Calculated values for crystals that contain chromium, density of states near the Fermi level and net spin moment per atom

This memo covers 8 crystals that contain chromium. Their density of states near the Fermi level and net spin moment per atom come from r2SCAN calculations run in VASP and are given in the table that follows. Before these calculations, all structures had been relaxed with PBE.

```
crystal    structure  DOS within 0.2 eV of the Fermi level (states/eV per atom)  net moment per atom (μB)
Zr2CrB2       P4/mbm                                                        0.6                      0.35
HfCrN           Cmmm                                                        0.6                      0.57
NbCrW3N5        P3m1                                                        0.5                      0.17
CrAu4           I4/m                                                        0.4                      0.83
HfTiCrN3        P3m1                                                        0.3                      0.35
Ca2TiCrO6     P4/mmm                                                        0.3                      0.20
NaCrWS4         P2/m                                                        0.2                      0.22
Y2MnCrO6       P-6m2                                                        0.1                      0.70
```

The largest net spin moment per atom in the table belongs to CrAu4, and the smallest net spin moment per atom belongs to NbCrW3N5. The net spin moment per atom and the density of states near the Fermi level of these crystals do not follow each other in any clear way.